For 7 crystals of space group Cmc2_1, the band gap, maximum zone-centre phonon frequency without LO shift and volume per atom were calculated with LDA using CP2K 2026.2, and the table gives the results. The mean atomic mass is not a calculated result but follows from the formula.

| crystal | band gap (eV) | mean atomic mass (u) | max. phonon at Γ, no LO shift (cm⁻¹) | volume per atom (Å³) |
|---|---|---|---|---|
| Si5Sn | 0.262 | 43.19 | 511.88 | 22.920 |
| In2S3 | 1.037 | 65.16 | 357.88 | 22.833 |
| GaInSeS2 | 1.235 | 65.53 | 384.38 | 22.485 |
| GaInS3 | 1.547 | 56.14 | 390.15 | 21.409 |
| Ti2N2O | 2.082 | 27.95 | 899.99 | 15.823 |
| MoP2 | 0.000 | 52.63 | 540.73 | 14.229 |
| Si2N2O | 5.939 | 20.04 | 1059.90 | 11.617 |

In most pairs, the crystal with the higher maximum zone-centre phonon frequency without LO shift has the lower mean atomic mass. Compare GaInSeS2 with In2S3: the maximum zone-centre phonon frequency without LO shift is 384.38 cm⁻¹ against 357.88 cm⁻¹, while the mean atomic mass is 65.53 u against 65.16 u, so GaInSeS2 has the higher mean atomic mass despite the higher maximum zone-centre phonon frequency without LO shift. Split by whether they contain indium, the crystals differ in mean maximum zone-centre phonon frequency without LO shift: 377.47 cm⁻¹ for those 3, 753.12 cm⁻¹ for the others. Si2N2O has the highest maximum zone-centre phonon frequency without LO shift, 1059.90 cm⁻¹, while In2S3 has the lowest, 357.88 cm⁻¹.